Calculations with LDA in Quantum ESPRESSO 7.5 provide the density of states near the Fermi level and work function of 11 films with (11-20) faces, which are set out in the table below.

| crystal | crystal structure | film | DOS within 0.2 eV of the Fermi level (states/eV per atom) | work function (eV) |
|---|---|---|---|---|
| MnCdTe2(11-20) | P-3m1 | 6.1 Å | 0.55 | 4.94 |
| NbN(11-20) | WC type | 8.7 Å | 0.56 | 4.35 |
| BaSi2(11-20) | – | 10 Å, Ba at the surface | 0.32 | 3.32 |
| CrCuSe2(11-20) | R3m | 3.6 Å | 0.43 | 4.92 |
| ZnCu3(11-20) | R-3m | 7.6 Å | 0.29 | 4.60 |
| V2CO(11-20) | R-3m | 8.7 Å | 0.66 | 4.30 |
| InNi4Sb(11-20) | P-6m2 | 4.2 Å | 1.07 | 4.79 |
| VMoN2(11-20) | P6_3/mmc | 5.6 Å | 0.88 | 4.27 |
| NbW2CN2(11-20) | P-6m2 | 7.2 Å | 0.46 | 4.80 |
| Al5Ni2Cu2Pt(11-20) | P3m1 | 7.9 Å | 0.39 | 4.78 |
| Ge3C(11-20) | P3m1 | 5.4 Å | 0.18 | 4.56 |

The largest work function in the table is found for MnCdTe2(11-20), namely 4.94 eV, and the smallest for BaSi2(11-20), namely 3.32 eV. The density of states near the Fermi level offers little guidance as to the work function here, since the two show no clear connection across the table.